The table lists the surface energy and density of states near the Fermi level of 17 films with (11-20) faces, calculated with PBE in GPAW 26.7.0.

| crystal | crystal structure | film | surface energy (J/m²) | DOS within 0.2 eV of the Fermi level (states/eV per atom) |
|---|---|---|---|---|
| AlWN2(11-20) | P3m1 | 7.5 Å | 1.2 | 0.17 |
| PdRuSi4(11-20) | R-3m | 4.0 Å | 1.0 | 0.31 |
| Ti2CN(11-20) | R-3m | 7.6 Å | 3.1 | 0.35 |
| MoP(11-20) | WC type | 4.9 Å | 2.2 | 0.40 |
| GaCuTe2(11-20) | R-3m | 8.1 Å | 0.3 | 0.45 |
| MnCrTe2(11-20) | R3m | 6.6 Å | 0.3 | 0.47 |
| Al(11-20) | hcp | 5.7 Å | 0.9 | 0.48 |
| TaNb3N4(11-20) | P-6m2 | 7.4 Å | 2.5 | 0.49 |
| TaC(11-20) | WC type | 9.2 Å | 2.5 | 0.55 |
| NiAuSn2(11-20) | P-3m1 | 6.3 Å | 0.8 | 0.59 |
| PtAs2(11-20) | CdI2 type | 9.0 Å | 0.7 | 0.59 |
| TaMoN2(11-20) | P6_3/mmc | 7.3 Å | 2.7 | 0.64 |
| Ti2NCl(11-20) | P-6m2 | 9.0 Å | 0.9 | 0.73 |
| SrAlGe(11-20) | P-6m2 | 4.3 Å | 0.8 | 0.99 |
| CaGa2(11-20) | P6/mmm | 6.5 Å | 0.9 | 1.03 |
| Rh(11-20) | hcp | 8.2 Å | 2.3 | 1.63 |
| PdPt(11-20) | R-3m | 7.0 Å | 1.7 | 1.91 |

The density of states near the Fermi level ranges from 0.17 states/eV per atom for AlWN2(11-20) to 1.91 states/eV per atom for PdPt(11-20). Comparing the surface energy with the density of states near the Fermi level for these crystals gives no clear relation.